Density, Debye temperature and Poisson's ratio of crystals that contain ruthenium

The density, Debye temperature and Poisson's ratio given here for 10 crystals that contain ruthenium are calculated values (PET-OMAD-S, UPET).

<table>
<tr><th>crystal</th><th>structure</th><th>density (g/cm³)</th><th>elastic Debye temperature (K)</th><th>Poisson's ratio</th></tr>
<tr><td>Al2Ru</td><td>I4/mmm</td><td>6.28</td><td>574.5</td><td>0.2316</td></tr>
<tr><td>Al8Ru3Os</td><td>Immm</td><td>7.17</td><td>542.5</td><td>0.2339</td></tr>
<tr><td>Al4RuOs</td><td>Cmmm</td><td>8.05</td><td>512.7</td><td>0.2378</td></tr>
<tr><td>TiRuCN</td><td>R3m</td><td>7.42</td><td>509.2</td><td>0.3625</td></tr>
<tr><td>Al6CuRu5</td><td>Cmmm</td><td>7.71</td><td>508.6</td><td>0.2700</td></tr>
<tr><td>NiRu3</td><td>P-6m2</td><td>11.81</td><td>494.7</td><td>0.2885</td></tr>
<tr><td>V2Ru3Ge2</td><td>R3m</td><td>9.17</td><td>429.8</td><td>0.3192</td></tr>
<tr><td>Be2PtRu</td><td>P4/mmm</td><td>12.08</td><td>429.4</td><td>0.3025</td></tr>
<tr><td>Pd3Ru</td><td>Cu3Au type</td><td>12.30</td><td>390.6</td><td>0.3066</td></tr>
<tr><td>ScZrRu2</td><td>P4/mmm</td><td>8.63</td><td>377.6</td><td>0.3090</td></tr>
</table>

For most pairs of crystals in the table, the one with the higher Debye temperature has the lower density. Although the Debye temperature of NiRu3 (494.7 K) is higher than that of ScZrRu2 (377.6 K), the density of NiRu3 (11.81 g/cm³) is higher than that of ScZrRu2 (8.63 g/cm³).